Calculated Fermi velocity and density of states near the Fermi level across crystals of three elements

Here we compare 8 crystals of three elements by their Fermi velocity and density of states near the Fermi level. Every value comes from a PBEsol calculation in FLEUR MaX-R8.1. All calculations start from crystal structures that r2SCAN has already relaxed.

```json
[
  {"crystal": "CrCo2Ge (Heusler)", "mean Fermi velocity (×10⁵ m/s)": 1.92, "DOS within 0.2 eV of the Fermi level (states/eV per atom)": 0.6},
  {"crystal": "MgSiSb2 (P3m1)", "mean Fermi velocity (×10⁵ m/s)": 3.35, "DOS within 0.2 eV of the Fermi level (states/eV per atom)": 0.4},
  {"crystal": "InAgRe2 (P4/mmm)", "mean Fermi velocity (×10⁵ m/s)": 4.09, "DOS within 0.2 eV of the Fermi level (states/eV per atom)": 1.1},
  {"crystal": "ZrVN2 (R-3m)", "mean Fermi velocity (×10⁵ m/s)": 4.33, "DOS within 0.2 eV of the Fermi level (states/eV per atom)": 0.5},
  {"crystal": "ZrTiC2 (R-3m)", "mean Fermi velocity (×10⁵ m/s)": 5.37, "DOS within 0.2 eV of the Fermi level (states/eV per atom)": 0.2},
  {"crystal": "Ni2SiGe (Heusler)", "mean Fermi velocity (×10⁵ m/s)": 6.39, "DOS within 0.2 eV of the Fermi level (states/eV per atom)": 0.4},
  {"crystal": "TaGaO2 (R-3m)", "mean Fermi velocity (×10⁵ m/s)": 6.73, "DOS within 0.2 eV of the Fermi level (states/eV per atom)": 0.3},
  {"crystal": "AlCuPd2 (P4/mmm)", "mean Fermi velocity (×10⁵ m/s)": 7.13, "DOS within 0.2 eV of the Fermi level (states/eV per atom)": 0.2}
]
```

The table shows an opposing tendency: a higher Fermi velocity usually goes with a lower density of states near the Fermi level. The trend does not hold for ZrVN2 and MgSiSb2. The Fermi velocity of ZrVN2 (4.33 ×10⁵ m/s) exceeds that of MgSiSb2 (3.35 ×10⁵ m/s), while the density of states near the Fermi level of ZrVN2 (0.5 states/eV per atom) is higher than the 0.4 states/eV per atom of MgSiSb2. The Fermi velocity ranges from 1.92 ×10⁵ m/s for CrCo2Ge up to 7.13 ×10⁵ m/s for AlCuPd2.